## Calculated values of density of states near the Fermi level and Fermi velocity for crystals that contain tin

For 7 crystals that contain tin I calculated the density of states near the Fermi level and Fermi velocity with AM05, running the calculations in Elk. The results are in the table that follows. The geometries were fixed in advance by a relaxation with PBE, and these calculations used them as they were. I did not calculate the mean atomic mass. It comes directly from the chemical formula.

```
crystal,structure,DOS within 0.2 eV of the Fermi level (states/eV per atom),mean atomic mass (u),mean Fermi velocity (×10⁵ m/s)
Li2AgSn,F-43m,0.27,60.12,9.98
InAuSn2,P-3m1,0.38,137.30,9.03
CuSn,NiAs type,0.33,91.13,11.04
CuAuSn2,P-3m1,0.33,124.48,11.19
VCo2Sn,Heusler,1.15,71.88,1.50
AgSn2,P6/mmm,0.44,115.10,9.04
AuPdSn2,P-3m1,0.39,135.20,8.90
```

Of all the crystals here, VCo2Sn has the highest density of states near the Fermi level (1.15 states/eV per atom), while Li2AgSn has the lowest (0.27 states/eV per atom). Crystals with a higher density of states near the Fermi level mostly have a lower Fermi velocity. The tendency does not hold for CuAuSn2 and Li2AgSn. The density of states near the Fermi level of CuAuSn2 is 0.33 states/eV per atom and that of Li2AgSn is 0.27 states/eV per atom, but the Fermi velocity of CuAuSn2, 11.19 ×10⁵ m/s, is higher than the 9.98 ×10⁵ m/s of Li2AgSn.